# Crystals that contain molybdenum: formation energy, transverse speed of sound and Young's modulus

The table lists the formation energy, transverse speed of sound and Young's modulus of 6 crystals that contain molybdenum. All values were calculated with optB88-vdW in VASP.

```
crystal,structure,formation energy (eV/atom),transverse speed of sound (km/s),Young's modulus (GPa)
TaW2Mo,Heusler,-0.08,2.6,291
NbMo,CsCl type,-0.13,2.9,216
NbMo2,I4/mmm,-0.10,3.2,253
AlRu2Mo,Heusler,-0.30,2.8,203
InMo3,P4/mmm,0.28,2.6,177
TaMo,CsCl type,-0.19,2.5,222
```

The highest transverse speed of sound belongs to NbMo2, with 3.2 km/s. The lowest transverse speed of sound belongs to TaMo, with 2.5 km/s. The Young's modulus does not tell us much about the transverse speed of sound in this table. There is no clear pattern.